The following table gathers calculated minimum direct gap and ionisation energy for 14 films that contain oxygen. The calculations were performed in GPAW 26.7.0 at the PBEsol level. The calculations start from structures that had been relaxed with PBE.

```json
[
  {"crystal": "SiO2(0001)", "crystal structure": "P3_121", "film": "7.4 Å", "minimum direct gap (eV)": 3.555, "ionisation energy (eV)": 8.45},
  {"crystal": "MgBeO2(11-20)", "crystal structure": "P3m1", "film": "7.6 Å", "minimum direct gap (eV)": 3.419, "ionisation energy (eV)": 5.38},
  {"crystal": "HfTiO4(100)", "crystal structure": "I-4m2", "film": "7.8 Å", "minimum direct gap (eV)": 3.247, "ionisation energy (eV)": 6.91},
  {"crystal": "TiO2(001)", "crystal structure": "P4_2/mnm", "film": "5.9 Å", "minimum direct gap (eV)": 2.696, "ionisation energy (eV)": 6.92},
  {"crystal": "SnSiO4(001)", "crystal structure": "P2_1", "film": "9.4 Å", "minimum direct gap (eV)": 2.520, "ionisation energy (eV)": 8.20},
  {"crystal": "TaNO(001)", "crystal structure": "P2_1/c", "film": "10.3 Å", "minimum direct gap (eV)": 1.817, "ionisation energy (eV)": 6.98},
  {"crystal": "HfSnO4(010)", "crystal structure": "P2_1/m", "film": "5.2 Å", "minimum direct gap (eV)": 1.654, "ionisation energy (eV)": 6.20},
  {"crystal": "LiCuO(110)", "crystal structure": "I4/mmm", "film": "12.0 Å", "minimum direct gap (eV)": 1.646, "ionisation energy (eV)": 3.98},
  {"crystal": "Ti2Ge3O10(001)", "crystal structure": "–", "film": "7 Å, Ti at the surface", "minimum direct gap (eV)": 1.512, "ionisation energy (eV)": 5.44},
  {"crystal": "Zr2WO6(010)", "crystal structure": "–", "film": "8 Å, W at the surface", "minimum direct gap (eV)": 1.326, "ionisation energy (eV)": 5.63},
  {"crystal": "MgO(110)", "crystal structure": "rock salt", "film": "4.5 Å", "minimum direct gap (eV)": 1.272, "ionisation energy (eV)": 4.56},
  {"crystal": "SrCuO2(001)", "crystal structure": "Cmcm", "film": "4.0 Å", "minimum direct gap (eV)": 0.482, "ionisation energy (eV)": 4.29},
  {"crystal": "LiNbO2(11-20)", "crystal structure": "P6_3/mmc", "film": "7.3 Å", "minimum direct gap (eV)": 0.412, "ionisation energy (eV)": 3.13},
  {"crystal": "LiO2(001)", "crystal structure": "Pnnm", "film": "5.3 Å", "minimum direct gap (eV)": 0.380, "ionisation energy (eV)": 4.62}
]
```

At 3.555 eV, the minimum direct gap of SiO2(0001) is the largest in the table, whereas that of LiO2(001), at 0.380 eV, is the smallest. On the whole, crystals with a higher ionisation energy also have a larger minimum direct gap, though the tendency is not without exceptions. The tendency does not hold for TaNO(001) and MgBeO2(11-20). Although the ionisation energy of TaNO(001) is higher (6.98 eV as against 5.38 eV), its minimum direct gap of 1.817 eV is smaller than the 3.419 eV of MgBeO2(11-20). Those crystals that contain lithium, 3 in number, average 0.813 eV in minimum direct gap, whereas the rest average 2.136 eV. A similar ionisation energy does not guarantee a similar minimum direct gap: HfTiO4(100) (6.91 eV) and TaNO(001) (6.98 eV) have minimum direct gaps of 3.247 eV and 1.817 eV respectively.